### Crystals that contain aluminium: band gap, volume per atom and density

r2SCAN calculations in VASP 6.6.1 gave the band gap, volume per atom and density listed here for 14 crystals that contain aluminium.

| crystal | structure | band gap (eV) | volume per atom (Å³) | density (g/cm³) |
|---|---|---|---|---|
| Al3Ga2InSb6 | Pm | 0.8 | 30.204 | 4.9 |
| Al4BiSb3 | Pmm2 | 1.3 | 30.162 | 4.7 |
| AlAsS4 | I-4 | 2.0 | 24.140 | 2.6 |
| AlGa2As3 | Cm | 1.2 | 22.796 | 4.7 |
| Al4AsP3 | P-43m | 1.6 | 21.050 | 2.7 |
| Al2CdS4 | spinel | 3.0 | 19.501 | 3.6 |
| MgAl4CdS8 | F-43m | 3.0 | 19.142 | 3.1 |
| Al2B3P5 | R3m | 0.6 | 14.977 | 2.7 |
| YAlIn2N4 | Ama2 | 1.1 | 14.745 | 5.7 |
| Al2Ru | I4/mmm | 0.0 | 13.721 | 6.3 |
| TiAl3Co3W | R-3m | 0.0 | 13.447 | 7.6 |
| Y2Sc2AlInN6 | P2/m | 1.2 | 12.335 | 5.5 |
| AlNi2 | P-3m1 | 0.0 | 11.209 | 7.1 |
| ScAlO3 | I4/mcm | 3.2 | 9.350 | 4.3 |

A higher density tends to go with a smaller band gap. Compare Al4BiSb3 and Al2B3P5: the density of Al4BiSb3 is higher (4.7 g/cm³ against 2.7 g/cm³), but its band gap is larger (1.3 eV against 0.6 eV). The density averages 3.1 g/cm³ among the 3 crystals that contain sulfur and 5.1 g/cm³ among the rest. TiAl3Co3W tops the table in density with 7.6 g/cm³, while AlAsS4 is at the bottom with 2.6 g/cm³.